Crystals of space group Pmm2: band gap and minimum optical phonon frequency

Below are 11 crystals of space group Pmm2. Their band gap and minimum optical phonon frequency come from calculations with PBEsol in Quantum ESPRESSO.

```
crystal     band gap (eV)  min. optical phonon at Γ (cm⁻¹)
BaSrZr2O6             3.2                             49.4
SrZrTiPbO6            2.3                             33.3
Mg3ZnO4               1.8                             90.5
MgZn3O4               1.2                             93.1
Zn4TeSeS2             1.1                             49.8
BeCdTeSe              1.0                             64.0
MgGa2GeN4             0.9                            137.7
TaNbP2                0.0                            123.7
YCuSO                 0.0                             82.7
TiMoN2                0.0                            260.4
TaNbC2                0.0                            110.1
```

Crystals with a higher minimum optical phonon frequency mostly have a smaller band gap. This is a trend, not a strict rule. An exception is MgGa2GeN4. Its minimum optical phonon frequency is higher than that of YCuSO, at 137.7 cm⁻¹ against 82.7 cm⁻¹. Its band gap is larger, though, at 0.9 eV against 0.0 eV. PBEsol usually gives band gaps that are smaller than measured values.